**Computed maximum zone-centre phonon frequency without LO shift, density and minimum optical phonon frequency for a set of crystals that contain antimony**

For 15 crystals that contain antimony, the maximum zone-centre phonon frequency without LO shift, density and minimum optical phonon frequency were calculated with r2SCAN in the unnamed plane-wave code, and the table gathers the results.

| crystal | max. phonon at Γ, no LO shift (cm⁻¹) | density (g/cm³) | min. optical phonon at Γ (cm⁻¹) |
|---|---|---|---|
| BiSb (R3m) | 135.04 | 8.0 | 102 |
| FeSb (P6/mmm) | 221.60 | 7.8 | 66 |
| Mg3Sb2 (P-3m1) | 251.25 | 4.0 | 78 |
| Ga4SbAsP2 (R3m) | 371.14 | 4.9 | 44 |
| GaIn2Sb3 (Imm2) | 205.44 | 5.6 | 43 |
| Ga3In2Sb5 (I-4m2) | 217.40 | 5.6 | 38 |
| Al2Ga3Sb5 (R3m) | 328.70 | 5.0 | 35 |
| MgSb2 (I4/mcm) | 256.11 | 5.8 | -46 |
| Ca4BiSbO (I4mm) | 326.43 | 4.6 | 70 |
| Ga7Sb3As4 (R3m) | 263.01 | 5.4 | 31 |
| PtSb2 (Pa-3) | 200.36 | 10.6 | 79 |
| In2SbAs (I-42d) | 211.53 | 5.6 | 46 |
| In6Sb5P (Pmm2) | 295.30 | 5.5 | 34 |
| Ag2AuSb (P-3m1) | 152.08 | 11.1 | 34 |
| Al4GaSb5 (I-4) | 313.94 | 4.4 | 79 |

Mg3Sb2 has the lowest density in the set, 4.0 g/cm³, while that of Ag2AuSb is the highest, at 11.1 g/cm³. In most rows, density and maximum zone-centre phonon frequency without LO shift pull in opposite directions: a higher density usually comes with a lower maximum zone-centre phonon frequency without LO shift. One pair that goes against it is Al2Ga3Sb5 and Mg3Sb2. Although Al2Ga3Sb5 has the higher density, 5.0 g/cm³ compared with 4.0 g/cm³, its maximum zone-centre phonon frequency without LO shift of 328.70 cm⁻¹ is higher than the 251.25 cm⁻¹ of Mg3Sb2.

Imaginary phonon frequencies appear in the table as negative numbers. Any such entry means the structure, as shown, is not stable.